For 10 crystals that contain magnesium I have put together the maximum zone-centre phonon frequency without LO shift, minimum direct gap, mean nearest-neighbour distance and density below. None of these numbers are measured. They come from BEEF-vdW calculations run in VASP.

| crystal | structure | max. phonon at Γ, no LO shift (cm⁻¹) | minimum direct gap (eV) | mean nearest-neighbour distance (Å) | density (g/cm³) |
|---|---|---|---|---|---|
| MgBeSi2As4 | I-4 | 464.22 | 1.345 | 2.38 | 3.7 |
| MgSnPbTe3 | P3m1 | 188.79 | 0.710 | 3.15 | 6.2 |
| Mg2Al2Te2S3 | P-3m1 | 547.06 | 2.853 | 2.45 | 3.3 |
| MgSn3C4N8 | R-3m | 1942.93 | 2.128 | 1.54 | 3.6 |
| MgO | rock salt | 362.08 | 4.644 | 2.13 | 3.5 |
| MgSnPbS3 | P3m1 | 273.85 | 0.783 | 2.83 | 5.2 |
| Mg2AlAgSe4 | I-42m | 341.36 | 1.899 | 2.50 | 3.9 |
| Mg2Sc2Te2S3 | P-3m1 | 453.72 | 1.999 | 2.58 | 3.3 |
| MgBeGe2As4 | I-4 | 462.23 | 0.565 | 2.39 | 4.3 |
| Mg2NbAlO6 | Fm-3m | 923.86 | 1.674 | 2.03 | 4.0 |

Of the crystals in the table, MgSnPbTe3 has the largest mean nearest-neighbour distance (3.15 Å) and MgSn3C4N8 the smallest mean nearest-neighbour distance (1.54 Å). On the whole, the maximum zone-centre phonon frequency without LO shift goes down as the mean nearest-neighbour distance goes up: where the mean nearest-neighbour distance is larger, the maximum zone-centre phonon frequency without LO shift is mostly lower. The tendency does not hold for Mg2Al2Te2S3 and MgO. Although Mg2Al2Te2S3 has a larger mean nearest-neighbour distance (2.45 Å against 2.13 Å), its maximum zone-centre phonon frequency without LO shift (547.06 cm⁻¹) is higher than that of MgO (362.08 cm⁻¹).